## Computed Poisson's ratio, bulk modulus, Young's modulus and electronic permittivity for crystals of two elements

Below are 12 crystals of two elements with their Poisson's ratio, bulk modulus, Young's modulus and electronic permittivity, calculated with PBE using Quantum ESPRESSO.

```
crystal    structure  Poisson's ratio  bulk modulus (GPa)  Young's modulus (GPa)  electronic relative permittivity
BSb      zinc blende           0.1643                  98                    197                            11.404
AlAs     zinc blende           0.2524                  67                    100                             9.588
BaTe       rock salt           0.2573                  29                     42                             5.950
HfO2        P4_2/nmc           0.3712                 184                    142                             4.926
SnO2          P3_121           0.3138                  16                     17                             3.628
BaBr2       fluorite           0.3335                  24                     24                             3.231
MgO      zinc blende           0.3182                 114                    124                             3.073
LiBr        wurtzite           0.3396                  19                     19                             2.741
RbF        CsCl type           0.3321                  29                     29                             2.267
NaF        rock salt           0.2314                  45                     72                             1.860
RbF         P6_3/mmc           0.3680                  20                     16                             1.859
RbF      zinc blende           0.4194                  17                      8                             1.797
```

On the whole, the electronic permittivity and the Young's modulus rise together, though not in every case. SnO2 and NaF run the other way. The electronic permittivity of SnO2, at 3.628, is higher than the 1.860 of NaF, yet the Young's modulus of SnO2 is lower, at 17 GPa against 72 GPa. Likewise, BaTe has a higher electronic permittivity than MgO, at 5.950 against 3.073, and still a lower Young's modulus, at 42 GPa against 124 GPa. The highest electronic permittivity belongs to BSb (11.404), the lowest electronic permittivity to RbF (zinc blende) (1.797).